# Table of densities of states near the Fermi level for crystals that contain lithium

For 19 crystals that contain lithium, I calculated the densities of states near the Fermi level with PBE as implemented in Quantum ESPRESSO 7.5. The results are collected in the following table. I took the geometries from a prior relaxation with PBEsol. The mean atomic mass follows from the formula alone and is not a result of the calculations.

<table>
<tr><th>crystal</th><th>DOS within 0.2 eV of the Fermi level (states/eV per atom)</th><th>mean atomic mass (u)</th></tr>
<tr><td>Li2Cd2AsN (R3m)</td><td>0.101</td><td>55</td></tr>
<tr><td>LiAgB2C2 (P-3m1)</td><td>0.038</td><td>27</td></tr>
<tr><td>LiAg3Sn2H4 (C2)</td><td>0.206</td><td>57</td></tr>
<tr><td>Li3Sn2Bi2 (C2/m)</td><td>0.391</td><td>97</td></tr>
<tr><td>LiReBiSb (I4/mmm)</td><td>0.680</td><td>131</td></tr>
<tr><td>LiIn3O2 (R-3m)</td><td>0.477</td><td>64</td></tr>
<tr><td>LiIrF6 (R-3)</td><td>0.794</td><td>39</td></tr>
<tr><td>Li2CuO2 (Immm)</td><td>0.614</td><td>22</td></tr>
<tr><td>LiHg (R-3m)</td><td>0.318</td><td>104</td></tr>
<tr><td>LiBi2 (Cmcm)</td><td>0.413</td><td>142</td></tr>
<tr><td>Li3WF6 (Fm-3m)</td><td>1.571</td><td>32</td></tr>
<tr><td>LiHg3O2 (R-3m)</td><td>0.239</td><td>107</td></tr>
<tr><td>Li2YB2C (I4/mmm)</td><td>0.314</td><td>23</td></tr>
<tr><td>CsLi2CuS2 (P-6m2)</td><td>0.174</td><td>46</td></tr>
<tr><td>LiPbN (P4_2/mmc)</td><td>0.236</td><td>76</td></tr>
<tr><td>Li2TiNiS4 (P2/m)</td><td>0.516</td><td>31</td></tr>
<tr><td>Li2AuBi (F-43m)</td><td>0.123</td><td>105</td></tr>
<tr><td>Li3In2 (R-3m)</td><td>0.207</td><td>50</td></tr>
<tr><td>Li4VO4 (I-4)</td><td>0.461</td><td>16</td></tr>
</table>

The mean atomic masses show no clear dependence on the densities of states near the Fermi level in this table. The density of states near the Fermi level of LiHg (0.318 states/eV per atom) is close to that of Li2YB2C (0.314 states/eV per atom), whereas the mean atomic mass is 104 u for LiHg and 23 u for Li2YB2C.